**Calculated values of density of states near the Fermi level, energy above the bulk, mean nearest-neighbour distance and work function for sheets that contain tantalum**

For 6 sheets that contain tantalum, the density of states near the Fermi level, energy above the bulk, mean nearest-neighbour distance and work function were calculated with r2SCAN+rVV10 using VASP. The results are tabulated below.

| crystal | form | DOS within 0.2 eV of the Fermi level (states/eV per atom) | energy above the bulk (J/m²) | mean nearest-neighbour distance (Å) | work function (eV) |
|---|---|---|---|---|---|
| TaMoS4 | single layer | 0.4 | 0.38 | 2.426 | 6.109 |
| TaWSeS3 | 2 layers | 0.4 | 0.39 | 2.444 | 5.981 |
| TaW3S8 | 2 layers | 0.3 | 0.41 | 2.408 | 5.884 |
| TaMoSe4 | single layer | 0.5 | 0.39 | 2.554 | 5.610 |
| TaS2 | single layer | 0.5 | 0.37 | 2.469 | 5.136 |
| HfTaTe4 | 2 layers | 0.5 | 0.37 | 2.822 | 4.607 |

The largest mean nearest-neighbour distance in the table belonged to HfTaTe4 (2.822 Å), the smallest to TaW3S8 (2.408 Å). The density of states near the Fermi level mostly rose with the mean nearest-neighbour distance across the table.